Calculated minimum direct gaps of crystals of two elements

For 14 crystals of two elements, the minimum direct gaps were calculated in VASP 6.6.1 at the PW91 level and are listed below. Before these calculations, all structures were relaxed using PBEsol. The mean atomic mass is not a calculated result. It follows directly from the formula.

| crystal | structure | minimum direct gap (eV) | mean atomic mass (u) |
|---|---|---|---|
| Si3Ge | R3m | 1.125 | 39.2 |
| GaCl2 | Pnna | 3.517 | 46.9 |
| AlCl2 | Pnna | 3.432 | 32.6 |
| OsSi | P2_13 | 0.579 | 109.2 |
| LiC | Immm | 3.501 | 9.5 |
| SiGe | zinc blende | 1.571 | 50.4 |
| SiO2 | P3_221 | 6.143 | 20.0 |
| WS3 | P4/ncc | 0.967 | 70.0 |
| Sn3N4 | P31c | 0.385 | 58.9 |
| ZnTe | zinc blende | 1.333 | 96.5 |
| Si5Ge3 | P3m1 | 0.586 | 44.8 |
| SiO2 | P3_121 | 6.022 | 20.0 |
| SiC | wurtzite | 3.988 | 20.0 |
| SiGe4 | C2/m | 0.571 | 63.7 |

- At the top of the minimum direct gap range sits SiO2 (P3_221) with 6.143 eV. At the bottom is Sn3N4 with 0.385 eV.
- As a general tendency, a larger minimum direct gap goes with a lower mean atomic mass in this table.
- Compare ZnTe with Sn3N4. The minimum direct gap of ZnTe is larger (1.333 eV against 0.385 eV), yet its mean atomic mass (96.5 u) is higher than that of Sn3N4 (58.9 u).
- Splitting the table, the 4 crystals that contain germanium average 0.963 eV in minimum direct gap, while the remaining ones average 2.987 eV.